For 7 crystals of space group Cmm2 that contain nitrogen, the table gives the lattice parameter c, formation energy, band gap and mean nearest-neighbour distance as obtained from rev-vdW-DF2 calculations carried out with VASP 6.6.1.

```json
[
  {"crystal": "ScB7N8", "c (Å)": 4.55, "formation energy (eV/atom)": -1.02, "band gap (eV)": 1.647, "mean nearest-neighbour distance (Å)": 1.49},
  {"crystal": "InB7N8", "c (Å)": 4.58, "formation energy (eV/atom)": -0.82, "band gap (eV)": 2.433, "mean nearest-neighbour distance (Å)": 1.49},
  {"crystal": "B7SbN8", "c (Å)": 4.59, "formation energy (eV/atom)": -0.63, "band gap (eV)": 0.000, "mean nearest-neighbour distance (Å)": 1.50},
  {"crystal": "AlBN2", "c (Å)": 4.98, "formation energy (eV/atom)": -0.91, "band gap (eV)": 2.354, "mean nearest-neighbour distance (Å)": 1.54},
  {"crystal": "ScBN2", "c (Å)": 5.52, "formation energy (eV/atom)": -0.65, "band gap (eV)": 0.000, "mean nearest-neighbour distance (Å)": 1.60},
  {"crystal": "BSbN2", "c (Å)": 5.87, "formation energy (eV/atom)": 0.24, "band gap (eV)": 0.000, "mean nearest-neighbour distance (Å)": 1.62},
  {"crystal": "Ga7InN8", "c (Å)": 5.83, "formation energy (eV/atom)": -0.27, "band gap (eV)": 0.951, "mean nearest-neighbour distance (Å)": 1.93}
]
```

There is a general tendency in the table for the band gap to be smaller when the formation energy is higher. InB7N8 and ScB7N8 go against this trend. InB7N8 has the higher formation energy of the two (−0.82 eV/atom against −1.02 eV/atom), yet its band gap, 2.433 eV, is larger than that of ScB7N8, 1.647 eV.